For this comparison I took 7 crystals with the zinc-blende structure and calculated their band gaps with LDA, using SIESTA. All structures were first relaxed with r2SCAN, and the calculations start from those. The mean atomic mass is not a result of the calculations. I read it off the formula.

```
crystal  mean atomic mass (u)  band gap (eV)
BN                       12.4          4.466
GaN                      41.9          1.893
ZnS                      48.7          2.206
InP                      72.9          0.483
InAs                     94.9          0.000
GaSb                     95.7          0.000
GaBi                    139.4          0.000
```

I see a general tendency for the band gap to be smaller when the mean atomic mass is higher. It is a tendency, not a law. The tendency does not hold for ZnS compared with GaN. Although the mean atomic mass of ZnS is higher (48.7 u against 41.9 u), its band gap, 2.206 eV, is larger than the 1.893 eV of GaN.